**Degree of spin polarisation near the Fermi level and density: values for crystals that contain vanadium**

The following entries cover 10 crystals that contain vanadium. Their degree of spin polarisation near the Fermi level and density are calculated values, obtained with PBE in VASP. Calculations of this kind do not show whether all of these crystals can be made, and some exist only on paper.

```json
[
  {"crystal": "HfVO4 (Cmmm)", "degree of spin polarisation (%)": 100, "density (g/cm³)": 7.13},
  {"crystal": "VAl3N (Pm-3m)", "degree of spin polarisation (%)": 88, "density (g/cm³)": 3.73},
  {"crystal": "TiVPb2O6 (P4/mmm)", "degree of spin polarisation (%)": 86, "density (g/cm³)": 8.28},
  {"crystal": "Sr2VO4 (I4/mmm)", "degree of spin polarisation (%)": 83, "density (g/cm³)": 5.14},
  {"crystal": "TaV2MoO6 (R3)", "degree of spin polarisation (%)": 75, "density (g/cm³)": 7.43},
  {"crystal": "La2VNiO6 (P4/mmm)", "degree of spin polarisation (%)": 53, "density (g/cm³)": 6.83},
  {"crystal": "VCo3N (Pm-3m)", "degree of spin polarisation (%)": 36, "density (g/cm³)": 7.61},
  {"crystal": "TiVCoSi2 (I-4m2)", "degree of spin polarisation (%)": 32, "density (g/cm³)": 5.00},
  {"crystal": "ScVW (Imma)", "degree of spin polarisation (%)": 12, "density (g/cm³)": 8.74},
  {"crystal": "Zr2VCN2 (Immm)", "degree of spin polarisation (%)": 6, "density (g/cm³)": 6.65}
]
```

Of the crystals listed, ScVW has the highest density, at 8.74 g/cm³, and VAl3N the lowest, at 3.73 g/cm³. The density and the degree of spin polarisation near the Fermi level show no clear relation in this table.